# Longitudinal speed of sound, bulk modulus, mean nearest-neighbour distance and transverse speed of sound across a set of crystals that contain zinc

Here are 12 crystals that contain zinc with their longitudinal speed of sound, bulk modulus, mean nearest-neighbour distance and transverse speed of sound. Every value comes from a CHGNet 0.3.0 calculation in the chgnet package.

| crystal | structure | longitudinal speed of sound (km/s) | bulk modulus (GPa) | mean nearest-neighbour distance (Å) | transverse speed of sound (km/s) |
|---|---|---|---|---|---|
| Mg3ZnO4 | Pm-3m | 7.285 | 133.3 | 2.138 | 4.06 |
| ZnSiN2 | P3m1 | 6.807 | 151.9 | 1.797 | 3.22 |
| MgZn2O3 | P3m1 | 5.812 | 112.9 | 1.997 | 2.59 |
| ZnCoO2 | Cm | 4.974 | 97.5 | 1.999 | 2.15 |
| ZnCdNi4O8 | I-4m2 | 4.957 | 107.3 | 1.946 | 2.15 |
| ZnS | wurtzite | 4.937 | 67.3 | 2.362 | 2.37 |
| ZnTeO4 | P2/c | 4.866 | 98.5 | 1.946 | 2.39 |
| ZnCdO2 | Cm | 4.761 | 102.8 | 2.071 | 2.04 |
| ZnCdW2O8 | P2 | 4.394 | 110.0 | 1.933 | 1.86 |
| ZnCu2GeS4 | I-42m | 4.360 | 67.5 | 2.301 | 1.56 |
| LiZnAs | half-Heusler | 3.368 | 43.7 | 2.588 | 1.16 |
| HfZn2 | cubic Laves | 3.271 | 84.8 | 2.751 | 1.36 |

As the bulk modulus goes up, the mean nearest-neighbour distance mostly goes down. The trend fails for Mg3ZnO4 and ZnTeO4. Mg3ZnO4 leads in bulk modulus, 133.3 GPa to 98.5 GPa, and yet its mean nearest-neighbour distance of 2.138 Å is larger than the 1.946 Å of ZnTeO4. HfZn2 has the largest mean nearest-neighbour distance in the table, 2.751 Å, while ZnSiN2 has the smallest, 1.797 Å.